Calculated elastic constant C11 and longitudinal speed of sound for crystals of space group I4mm

The numbers below are calculated, not measured. They give elastic constant C11 and longitudinal speed of sound for 9 crystals of space group I4mm, from PET-OMat-S runs in UPET.

```
crystal       C11 (GPa)  longitudinal speed of sound (km/s)
CaZn3Ga           79.62                               3.966
CoNiRu           356.42                               5.719
AlRhRu           311.85                               5.828
AlCoCu           201.22                               5.914
NbW2Si3Ge3       290.82                               6.066
MoSiGe           323.82                               6.930
Nb2V2Si4As3P     334.18                               7.034
HfTi2C2N         464.79                               7.744
Ti2VCN2          490.79                               9.601
```

CaZn3Ga has the lowest longitudinal speed of sound here, 3.966 km/s. At the other end is Ti2VCN2, with 9.601 km/s. There is a rough trend. A higher elastic constant C11 mostly comes with a higher longitudinal speed of sound. Compare CoNiRu with NbW2Si3Ge3. CoNiRu has a higher elastic constant C11 (356.42 GPa against 290.82 GPa). Its longitudinal speed of sound, though, is lower: 5.719 km/s against 6.066 km/s.